Calculated values of minimum direct gap and mean nearest-neighbour distance for single layers

The following table collects the calculated minimum direct gap and mean nearest-neighbour distance of 7 single layers. The calculations were carried out in the unnamed plane-wave code at the r2SCAN+rVV10 level.

```
crystal     minimum direct gap (eV)  mean nearest-neighbour distance (Å)
Bi2Te3                         1.49                                 3.09
MoTe2                          1.17                                 2.72
MoSe2                          1.57                                 2.53
MoS2                           1.81                                 2.40
Hf4BrN4Cl3                     2.56                                 2.29
ZnGeSn2O4                      2.74                                 2.00
PdN2O6                         1.96                                 1.33
```

The minimum direct gap ranges from 1.17 eV for MoTe2 to 2.74 eV for ZnGeSn2O4. The minimum direct gap and the mean nearest-neighbour distance tend to move in opposite directions across the table. A counterexample is provided by Bi2Te3 and MoTe2. The minimum direct gap is 1.49 eV for Bi2Te3 and 1.17 eV for MoTe2, so that of Bi2Te3 is larger. The mean nearest-neighbour distance is 3.09 Å for Bi2Te3 and 2.72 Å for MoTe2, so that of Bi2Te3 is larger. Averaged over the 3 crystals that contain molybdenum, the minimum direct gap is 1.52 eV, compared with 2.19 eV for the others.